Crystals of space group C222_1: density, maximum zone-centre phonon frequency without LO shift and formation energy

In this section we look at 17 crystals of space group C222_1, whose density, maximum zone-centre phonon frequency without LO shift and formation energy were calculated with MACE-MPA-0 in MACE and are given in the table below.

```
crystal     density (g/cm³)  max. phonon at Γ, no LO shift (cm⁻¹)  formation energy (eV/atom)
GePb3C2                8.75                                393.19                       1.093
GeSn3C2                6.24                                484.49                       0.621
Ga2InSb3               5.39                                200.01                      −0.143
AlGaBAs3               4.57                                398.04                      −0.143
GaIn2P3                4.40                                335.96                      −0.286
AlGaBN3                4.54                                859.28                      −0.882
NaLiAl2Se4             3.19                                377.76                      −1.039
NaLiAl2S4              1.97                                466.86                      −1.224
Na2HgSiO4              4.65                                826.21                      −1.943
SiCO4                  2.71                               1184.48                      −1.964
Na2CdSiO4              3.51                                877.25                      −2.160
SnSiO4                 3.25                                990.04                      −2.217
Na2ZnSiO4              3.17                                909.46                      −2.272
Na2MgSiO4              2.51                                908.27                      −2.593
TaAl3O7                5.43                                971.57                      −2.742
NaLiAl2O4              2.55                                839.59                      −2.777
Sc3TaO7                5.39                                921.24                      −3.427
```

We can see a general tendency here: where the maximum zone-centre phonon frequency without LO shift is higher, the formation energy is mostly lower. SiCO4 is one case that doesn't fit. Its maximum zone-centre phonon frequency without LO shift of 1184.48 cm⁻¹ is higher than the 839.59 cm⁻¹ of NaLiAl2O4. Its formation energy of −1.964 eV/atom is higher than the −2.777 eV/atom of NaLiAl2O4.

We see the same kind of departure in GeSn3C2 and NaLiAl2Se4. Of the two, GeSn3C2 has the higher maximum zone-centre phonon frequency without LO shift, with 484.49 cm⁻¹ against 377.76 cm⁻¹ for NaLiAl2Se4, and yet the formation energy of GeSn3C2, 0.621 eV/atom, is higher than that of NaLiAl2Se4, −1.039 eV/atom. Among the crystals, 9 contain oxygen. Their maximum zone-centre phonon frequency without LO shift averages 936.46 cm⁻¹, and that of the others averages 439.45 cm⁻¹. Along Na2ZnSiO4 909.46 cm⁻¹, Na2CdSiO4 877.25 cm⁻¹, Na2HgSiO4 826.21 cm⁻¹, where only one element changes and it descends its group, the maximum zone-centre phonon frequency without LO shift decreases at every step.